We consider 16 crystals of two elements. Their density of states near the Fermi level and mean nearest-neighbour distance, given in the table, are results of PBE calculations carried out in GPAW.

\begin{tabular}{lrrr}
\hline
crystal & structure & DOS within 0.2 eV of the Fermi level (states/eV per atom) & mean nearest-neighbour distance (Å) \\
\hline
CoSi2 & I4/mmm & 0.4 & 2.3451 \\
RuB4 & Pnnm & 0.2 & 1.8042 \\
Si7Ge & R3 & 0.1 & 2.3755 \\
Ti2Mo & P-3m1 & 1.3 & 2.6989 \\
TiNb & R-3m & 1.6 & 2.9385 \\
Al7Ni & Cmmm & 0.4 & 2.6308 \\
W3Mo4 & C2/m & 0.6 & 2.7400 \\
Zr7Nb2 & P-6m2 & 1.2 & 2.9294 \\
Sr3Cd & Fm-3m & 1.0 & 3.7865 \\
VAg3 & Cu3Au type & 0.7 & 2.9196 \\
Ge5Sn & P3m1 & 0.1 & 2.5249 \\
TiC2 & P6/mmm & 0.3 & 1.8521 \\
Li3Au & Fm-3m & 0.3 & 2.7372 \\
TiSi & I-4m2 & 0.4 & 2.5171 \\
TiW & P2\_1/m & 1.2 & 2.7247 \\
NbO2 & P4\_2/mnm & 0.5 & 2.0266 \\
\hline
\end{tabular}

Averaged over the 3 crystals that contain niobium, the density of states near the Fermi level is 1.1 states/eV per atom. For the remaining crystals the mean is 0.5 states/eV per atom. On the whole, crystals with a higher density of states near the Fermi level also have a larger mean nearest-neighbour distance. Consider, as a counterexample, NbO2 and Li3Au. The density of states near the Fermi level is 0.5 states/eV per atom for NbO2 and 0.3 states/eV per atom for Li3Au, whereas the mean nearest-neighbour distance is 2.0266 Å and 2.7372 Å, so the mean nearest-neighbour distance of NbO2 is smaller despite its higher density of states near the Fermi level.